**Crystals of four elements: computed minimum direct gap and effective hole mass**

Below are the minimum direct gap and effective hole mass of 7 crystals of four elements. These were computed, not measured. We used LDA as run in SIESTA 5.4.2. Before these calculations, the structures were relaxed with rVV10. The mean atomic mass came from the formula alone, not from the calculations.

\begin{tabular}{lrrr}
\hline
crystal & minimum direct gap (eV) & hole mass (mₑ) & mean atomic mass (u) \\
\hline
GeBiSbTe4 (R-3m) & 0.4 & 0.1 & 130.54 \\
ScBiSb2Te6 (Cm) & 0.6 & 0.7 & 126.31 \\
ScGe2SbTe5 (P3m1) & 0.4 & 0.2 & 105.55 \\
Sn4TeSeS2 (Pm) & 0.8 & 0.7 & 93.19 \\
GeBi2Sb2S7 (P3m1) & 0.4 & 0.4 & 79.88 \\
ZnGeSn2O4 (P4/nmm) & 0.8 & 1.4 & 54.93 \\
AlGaBN3 (P-3m1) & 1.8 & 0.5 & 24.92 \\
\hline
\end{tabular}

ZnGeSn2O4 had the largest effective hole mass in the table, 1.4 mₑ. GeBiSbTe4 had the smallest, 0.1 mₑ. Effective hole mass and minimum direct gap tended to rise together. A larger effective hole mass usually came with a larger minimum direct gap. Compare ScBiSb2Te6 with AlGaBN3. The effective hole mass of ScBiSb2Te6 was 0.7 mₑ, that of AlGaBN3 was 0.5 mₑ. The minimum direct gap came to 0.6 eV and 1.8 eV. So the minimum direct gap of ScBiSb2Te6 was smaller, against the tendency. Among the crystals that contain antimony, 4 in all, the effective hole mass averaged 0.3 mₑ. The remaining crystals averaged 0.9 mₑ.